# Films with (11-20) faces: electron affinity, band gap, ionisation energy and surface energy

The table below lists electron affinity, band gap, ionisation energy and surface energy for 9 films with (11-20) faces, all calculated with PBEsol in GPAW.

| crystal | crystal structure | film | electron affinity (eV) | band gap (eV) | ionisation energy (eV) | surface energy (J/m²) |
|---|---|---|---|---|---|---|
| ZrSiC2(11-20) | R3m | 6.6 Å | 2.92 | 0.74 | 3.66 | 1.5 |
| CaAl2Si2(11-20) | P-3m1 | 4.1 Å | 3.70 | 0.70 | 4.41 | 1.0 |
| NaSnN(11-20) | P6_3mc | 10.0 Å | 2.77 | 0.73 | 3.49 | 0.9 |
| Ga3SbAs2(11-20) | P3m1 | 8.2 Å | 4.03 | 0.79 | 4.82 | 0.6 |
| Ga3AlAs4(11-20) | P3m1 | 4.0 Å | 3.79 | 1.81 | 5.60 | 0.6 |
| GaAlSb2(11-20) | P3m1 | 6.5 Å | 4.60 | 0.40 | 5.01 | 0.6 |
| Ga2AsN(11-20) | P3m1 | 5.4 Å | 4.50 | 0.56 | 5.05 | 0.5 |
| CdS(11-20) | wurtzite | 8.3 Å | 4.29 | 1.84 | 6.13 | 0.4 |
| LiGaS2(11-20) | P3m1 | 15.2 Å | 4.43 | 1.35 | 5.78 | 0.2 |

Of all entries, ZrSiC2(11-20) shows the highest surface energy, 1.5 J/m², and LiGaS2(11-20) the lowest, 0.2 J/m². In general, a higher ionisation energy goes with a lower surface energy in this table.

Compare ZrSiC2(11-20) with NaSnN(11-20): ZrSiC2(11-20) has the higher ionisation energy, 3.66 eV against 3.49 eV, while its surface energy of 1.5 J/m² is higher than the 0.9 J/m² of NaSnN(11-20). If you take the 5 crystals that contain gallium, their surface energy averages 0.5 J/m², while the rest come to 0.9 J/m².